Shown below are 11 crystals that contain copper with their formation energy, mean nearest-neighbour distance, maximum zone-centre phonon frequency without LO shift and minimum optical phonon frequency. All values were calculated with AM05 using SIESTA 5.4.2.

```
crystal            formation energy (eV/atom)  mean nearest-neighbour distance (Å)  max. phonon at Γ, no LO shift (cm⁻¹)  min. optical phonon at Γ (cm⁻¹)
NiCu2Ag (P4/mmm)                        0.167                                2.573                                   259                              118
CaCuSb (P6_3/mmc)                      −0.637                                2.794                                   233                               25
NaCu2Br3 (Cmcm)                        −0.665                                2.616                                   217                              −54
AlCuTe2 (R3m)                          −0.134                                2.577                                   368                               42
GaCu3N (Pm-3m)                          0.235                                2.127                                   531                              −34
AlIn2Cu3O6 (C2/m)                      −1.327                                1.903                                   686                               74
CdCuO2 (P4/mmm)                        −0.806                                2.053                                   596                             −170
Cu2Si (P-62m)                          −0.097                                2.441                                   362                              107
Cu2PbS2 (I4/mmm)                       −0.247                                2.532                                   297                               28
CdCuS2 (P3m1)                          −0.249                                2.334                                   317                               52
CaCuAs (P6_3/mmc)                      −0.803                                2.639                                   254                               84
```

There is no obvious connection here between the formation energy and the minimum optical phonon frequency. Although their formation energy is almost identical, at −0.806 eV/atom for CdCuO2 and −0.803 eV/atom for CaCuAs, the two differ clearly in minimum optical phonon frequency, with −170 cm⁻¹ and 84 cm⁻¹. Of the crystals in the table, NiCu2Ag has the highest minimum optical phonon frequency at 118 cm⁻¹, and CdCuO2 has the lowest, at −170 cm⁻¹. A negative entry in the phonon table should be read as an imaginary frequency. Such a frequency means that this form of the structure is not stable.